## Table of formation energy, volume per atom and net spin moment per atom outside the frozen 4f shells for crystals of space group C2/m

For 9 crystals of space group C2/m, we calculated the formation energy, volume per atom and net spin moment per atom outside the frozen 4f shells with PBE, using VASP 6.6.1. The results are collected in the table below. The mean atomic mass listed alongside is simply derived from each formula.

| crystal | formation energy (eV/atom) | volume per atom (Å³) | net moment per atom, without frozen 4f (μB) | mean atomic mass (u) |
|---|---|---|---|---|
| Tb4Fe3B6 | -0.40 | 13.75 | 0.000 | 66.78 |
| Pr7V4C9 | -0.14 | 18.06 | 0.000 | 64.91 |
| Nd2Ga3Fe14C2 | -0.10 | 13.11 | 1.242 | 62.07 |
| Sm2Fe5Co12C | -0.06 | 12.69 | 1.363 | 64.96 |
| Ho3Ga9Fe2 | -0.46 | 17.49 | 0.000 | 88.14 |
| Ho2Ga3Fe14C2 | -0.15 | 12.71 | 1.220 | 64.04 |
| Sm2Mn13Ni4C2 | -0.06 | 12.69 | 0.270 | 60.65 |
| Pr2Mn17C2 | 0.00 | 12.83 | 0.244 | 59.04 |
| Sm2Co18Si4C3 | -0.28 | 11.55 | 0.458 | 55.92 |

Looking at the volume per atom, the largest value belongs to Pr7V4C9 (18.06 Å³) and the smallest to Sm2Co18Si4C3 (11.55 Å³). On the whole, the net spin moment per atom outside the frozen 4f shells falls as the volume per atom rises.

Compare Nd2Ga3Fe14C2 and Sm2Mn13Ni4C2. Nd2Ga3Fe14C2 has the larger volume per atom, 13.11 Å³ against 12.69 Å³, yet the net spin moment per atom outside the frozen 4f shells of Nd2Ga3Fe14C2, at 1.242 μB, is larger than the 0.270 μB of Sm2Mn13Ni4C2. The mean volume per atom is 12.31 Å³ among the 3 entries that contain samarium and 14.66 Å³ among those that do not. Although their volume per atom is nearly identical, 12.69 Å³ for Sm2Fe5Co12C and 12.83 Å³ for Pr2Mn17C2, the two differ clearly in net spin moment per atom outside the frozen 4f shells, with 1.363 μB and 0.244 μB.